For 8 crystals of space group Pmn2_1, the volume per atom, formation energy and density were calculated with PBEsol, using VASP, and the results are collected in the following table.

```
crystal     volume per atom (Å³)  formation energy (eV/atom)  density (g/cm³)
InPt2Bi                   19.927                     -0.3091             14.9
InPd2Bi                   19.494                     -0.3973             11.4
FeSbAs                    16.994                     -0.1973              8.2
InNi2Bi                   16.932                     -0.0464             10.8
Ti2AlPt2As                15.392                     -0.8261             10.6
ZrHfO4                    12.535                     -3.5619              7.4
Zn3TeN4                   12.524                      0.1442              6.3
Fe3NiAsP                  11.260                     -0.3766              8.2
```

A tendency can be seen in the table: a larger volume per atom mostly comes with a higher density. Not every pair follows this pattern. For FeSbAs the volume per atom is 16.994 Å³ and for Ti2AlPt2As it is 15.392 Å³, so FeSbAs has the larger volume per atom, yet the density of FeSbAs, 8.2 g/cm³, is lower than the 10.6 g/cm³ of Ti2AlPt2As. Density is obtained by dividing the mean atomic mass by the volume per atom. For a mass in u and a volume in Å³, the quotient is multiplied by 1.6605 to give g/cm³. Consider the series InNi2Bi 16.932 Å³, InPd2Bi 19.494 Å³, InPt2Bi 19.927 Å³. Only one element differs from step to step, each time the next one down its group, and the volume per atom becomes larger at each step. Separating the 3 crystals that contain indium from the others gives mean volumes per atom of 18.784 Å³ and 13.741 Å³, respectively. InPt2Bi shows the largest volume per atom in the table (19.927 Å³), while the smallest belongs to Fe3NiAsP (11.260 Å³).